Calculations with r2SCAN in GPAW yield the densities of states near the Fermi level of the 11 crystals of four elements in the table. No calculation is needed for the mean atomic mass, which follows from the formula.

```
crystal      structure  mean atomic mass (u)  DOS within 0.2 eV of the Fermi level (states/eV per atom)
NbVSiN             R3m                  46.5                                                        0.9
Ti2NiPd3Ge3       Amm2                  76.8                                                        0.9
Hf2TiMoSi4          Pm                  76.6                                                        0.5
Ca2TaSnO6       P4/mmm                  47.6                                                        0.4
Sr2ZrRuO6         I4/m                  46.4                                                        0.3
Ta2W2CN3          Imm2                  98.0                                                        0.2
AlIn2SbN2         P3m1                  67.7                                                        0.2
SrHfB2C2         P-3m1                  52.0                                                        0.2
Al4AsPN2         I-42m                  30.2                                                        0.1
Sr2VInO6        P4/mmm                  43.7                                                        0.1
TlCdSbS            R3m                 117.7                                                        0.0
```

The mean atomic mass hardly separates Ti2NiPd3Ge3 from Hf2TiMoSi4, at 76.8 u and 76.6 u, while the density of states near the Fermi level does, at 0.9 states/eV per atom and 0.5 states/eV per atom. Across these crystals, the mean atomic mass gives no clear indication of the density of states near the Fermi level.